Films with (001) faces: ionisation energy, electron affinity and minimum direct gap

Listed are 6 films with (001) faces and their ionisation energy, electron affinity and minimum direct gap. The calculations used PBE+D3 and were carried out in GPAW 26.7.0. The structures were relaxed with a different method, PBEsol, before these calculations.

\begin{tabular}{lrrrrr}
\hline
crystal & crystal structure & film & ionisation energy (eV) & electron affinity (eV) & minimum direct gap (eV) \\
\hline
SiO2(001) & P4\_12\_12 & 7.0 Å & 7.8 & 3.8 & 4.0 \\
BeO(001) & P4\_2/mnm & 9.4 Å & 6.9 & 1.5 & 5.4 \\
BiAsO4(001) & I4\_1/a & 11.6 Å & 6.9 & 4.4 & 2.7 \\
Na5Br2Cl3(001) & C2/m & 12.8 Å & 6.6 & 2.0 & 4.5 \\
NaBr(001) & rock salt & 5.9 Å & 6.5 & 2.1 & 4.4 \\
TeO2(001) & P4\_32\_12 & 9.3 Å & 5.3 & 2.8 & 2.7 \\
\hline
\end{tabular}

The ionisation energy is highest for SiO2(001), at 7.8 eV, and lowest for TeO2(001), at 5.3 eV. Knowing the electron affinity of a crystal here says little about its ionisation energy.